The Fermi velocity, volume per atom and density of states near the Fermi level shown for these 12 crystals that contain magnesium come from PBEsol calculations run in VASP 6.6.1. The calculations do not establish that each of these crystals can be made, and some exist only on paper.

| crystal | structure | mean Fermi velocity (×10⁵ m/s) | volume per atom (Å³) | DOS within 0.2 eV of the Fermi level (states/eV per atom) |
|---|---|---|---|---|
| MgCrPBr | Pmm2 | 2.8 | 24.4 | 0.403 |
| MgIn | R-3m | 12.0 | 22.9 | 0.382 |
| MgInAgSn | F-43m | 8.9 | 22.2 | 0.369 |
| MgCd | CsCl type | 12.5 | 20.6 | 0.338 |
| LiMg | P4/mmm | 9.1 | 19.9 | 0.411 |
| MgAgAuSn | F-43m | 8.9 | 19.0 | 0.306 |
| Mg2Ni | antifluorite | 7.7 | 18.7 | 0.387 |
| MgCdAg2 | Heusler | 13.8 | 17.9 | 0.262 |
| MgZn2Hg | Heusler | 13.3 | 17.5 | 0.322 |
| MgAu2 | I4/mmm | 11.1 | 17.2 | 0.309 |
| Mg2Co | CdI2 type | 3.3 | 16.5 | 0.762 |
| MgZrZnRu | F-43m | 4.2 | 16.4 | 0.667 |

Crystals with a higher Fermi velocity tend to have a lower density of states near the Fermi level, though not in every case. MgIn runs against this: its Fermi velocity is higher than that of MgAgAuSn (12.0 ×10⁵ m/s against 8.9 ×10⁵ m/s), yet its density of states near the Fermi level is higher (0.382 states/eV per atom against 0.306 states/eV per atom). Of the crystals listed, Mg2Co has the highest density of states near the Fermi level, at 0.762 states/eV per atom, and MgCdAg2 the lowest, at 0.262 states/eV per atom.